This table contains 11 crystals that contain sulfur. Their formation energy and density were not taken from experiment but calculated with r2SCAN in GPAW 26.7.0.

```
crystal       structure  formation energy (eV/atom)  density (g/cm³)
TiCu4GeSe3S3         Cm                      -0.585              4.9
Zn2TeS              R3m                      -0.709              5.1
MgHg2S3            P3m1                      -0.719              5.8
ZrWSn2Se4S4        C2/m                      -0.728              5.2
Na2SrSnS4         I-42m                      -1.364              3.1
Ge2TeS           P4/mmm                       0.013              5.4
ZnIn2S4             I-4                      -0.843              4.2
TlAgS2            I-42d                      -0.253              6.1
Sn2SeS           P4/mmm                      -0.393              5.6
LiS            P6_3/mmc                      -1.084              2.0
Pd4S            P-42_1c                      -0.215             10.1
```

A tendency is seen for the formation energy to be higher where the density is higher. An exception to this tendency is MgHg2S3: its density is higher than that of TiCu4GeSe3S3 (5.8 g/cm³ against 4.9 g/cm³), yet its formation energy is lower (-0.719 eV/atom against -0.585 eV/atom). The highest formation energy in the table is found for Ge2TeS (0.013 eV/atom), the lowest for Na2SrSnS4 (-1.364 eV/atom).